I calculated the density of states near the Fermi level, lattice parameter a and Fermi velocity of 8 crystals with the Heusler structure with PBE, using GPAW, and the values are collected in the table below. Keep in mind that the mean atomic mass is not a computed result. It is fixed by the composition.

| crystal | DOS within 0.2 eV of the Fermi level (states/eV per atom) | a (Å) | mean atomic mass (u) | mean Fermi velocity (×10⁵ m/s) |
|---|---|---|---|---|
| TiTaRe2 | 0.526 | 6.33 | 150.31 | 6.33 |
| TaAgRu2 | 1.372 | 6.30 | 122.74 | 2.87 |
| In2NiSn | 0.572 | 7.05 | 101.76 | 5.80 |
| Cu2AgSn | 0.225 | 6.38 | 88.42 | 11.82 |
| TaMn2Al | 0.780 | 6.00 | 79.45 | 2.21 |
| AlCu2Ru | 0.623 | 5.94 | 63.79 | 3.67 |
| VMn2Si | 0.608 | 5.68 | 47.23 | 2.51 |
| TiAl2Ni | 1.031 | 6.10 | 40.13 | 2.17 |

I see a general trend: a higher mean atomic mass usually comes with a larger lattice parameter a. An exception I noticed is TiTaRe2: its mean atomic mass of 150.31 u is above the 101.76 u of In2NiSn, but its lattice parameter a, 6.33 Å, is smaller than the 7.05 Å I get for In2NiSn. I see this again for TaAgRu2 against Cu2AgSn. The values of 122.74 u and 88.42 u make TaAgRu2 the one with the higher mean atomic mass, whereas its lattice parameter a, at 6.30 Å, is smaller than the value for Cu2AgSn, 6.38 Å.